# A table of mean nearest-neighbour distance and net spin moment per atom for crystals that contain nickel

The table below lists mean nearest-neighbour distance and net spin moment per atom for 7 crystals that contain nickel. All values were calculated with PBE in Quantum ESPRESSO.

```
crystal    structure  mean nearest-neighbour distance (Å)  net moment per atom (μB)
MnFeCoNi5     P4/mmm                                 2.49                      1.33
Fe2Ni5Ir      I4/mmm                                 2.54                      1.23
La2MnNiO6      Fm-3m                                 2.07                      0.50
CoNiRu2         Pmmm                                 2.58                      0.37
Ti2ZnNiO6         R3                                 1.92                      0.20
MnNiO3           R-3                                 1.94                      0.20
Ni2H            R-3m                                 1.83                      0.15
```

Crystals with a larger net spin moment per atom tend to have a larger mean nearest-neighbour distance as well. Compare MnFeCoNi5 and CoNiRu2: the net spin moment per atom is larger for MnFeCoNi5 (1.33 μB against 0.37 μB), while the mean nearest-neighbour distance of MnFeCoNi5 is smaller (2.49 Å against 2.58 Å). For the 3 crystals that contain oxygen, the net spin moment per atom averages 0.30 μB. The other crystals average 0.77 μB.